## Table of maximum zone-centre phonon frequency without LO shift, Poisson's ratio, minimum optical phonon frequency and volume per atom for crystals that contain lead

Below are 6 crystals that contain lead with their maximum zone-centre phonon frequency without LO shift, Poisson's ratio, minimum optical phonon frequency and volume per atom. The values come from PBEsol calculations run in VASP 6.6.1.

```
crystal    structure  max. phonon at Γ, no LO shift (cm⁻¹)  Poisson's ratio  min. optical phonon at Γ (cm⁻¹)  volume per atom (Å³)
HgPbTe2       P4/mmm                                 102.9            0.332                             15.3                30.328
CdPb2Te3       P-3m1                                 118.9            0.323                             51.0                31.185
Ge2PbTe3       P-3m1                                 159.2            0.204                            -36.0                28.278
BaSn2PbS4       C2/m                                 229.4            0.283                             49.1                26.395
La2SnPbO6        R-3                                 588.5            0.308                             78.5                15.881
Si2PbN4         Imma                                 804.2            0.232                             42.8                10.513
```

At one end of the volume per atom column stands CdPb2Te3 with 31.185 Å³. At the other end stands Si2PbN4 with 10.513 Å³. In most pairs of crystals, the one with the larger volume per atom has the lower maximum zone-centre phonon frequency without LO shift. Compare CdPb2Te3 with HgPbTe2. With 31.185 Å³ against 30.328 Å³, CdPb2Te3 has the larger volume per atom. Its maximum zone-centre phonon frequency without LO shift, however, is higher, at 118.9 cm⁻¹ against 102.9 cm⁻¹. Crystals that contain tellurium, 3 in all, average 29.930 Å³ in volume per atom, against 17.596 Å³ for the rest. In the phonon table, imaginary frequencies are given as negative numbers. A structure with such a frequency is not stable in this form.